We compute the distance to the site's neighbours, change in volume per atom and density of states near the Fermi level of 7 point defects in crystals that contain hafnium with r2SCAN, using VASP 6.6.1, and collect the results in the table.

```
crystal    crystal structure                      defect  mean distance to neighbours (Å)  change in volume (%)  DOS within 0.4 eV of the Fermi level (states/eV per atom)
HfTi3C2N2               Pmmm                     12.5% O                             2.29                   0.3                                                      0.273
HfTa2C3               I4/mmm  Mn-doped, cell of 30 atoms                             2.22                  −1.9                                                      0.293
Hf6C5                   C2/m                      20% Cl                             2.54                   5.9                                                      0.295
ZrHf4N5                 Immm                       10% O                             2.34                   0.1                                                      0.302
Hf2NbVC4                Pmmm                     6.25% N                             2.28                  −0.3                                                      0.326
HfNi2Sb             P6_3/mmc                    12.5% Nb                             2.91                  −0.6                                                      0.547
HfAl                  P4/mmm                      25% Nb                             2.94                  −2.8                                                      0.578
```

Crystals with a higher density of states near the Fermi level mostly have a larger distance to the site's neighbours as well. One exception involves Hf2NbVC4 with 6.25% N and Hf6C5 with 20% Cl. The density of states near the Fermi level of Hf2NbVC4 with 6.25% N is higher (0.326 states/eV per atom against 0.295 states/eV per atom), but its distance to the site's neighbours is smaller (2.28 Å against 2.54 Å). The density of states near the Fermi level ranges from 0.273 states/eV per atom for HfTi3C2N2 with 12.5% O to 0.578 states/eV per atom for HfAl with 25% Nb.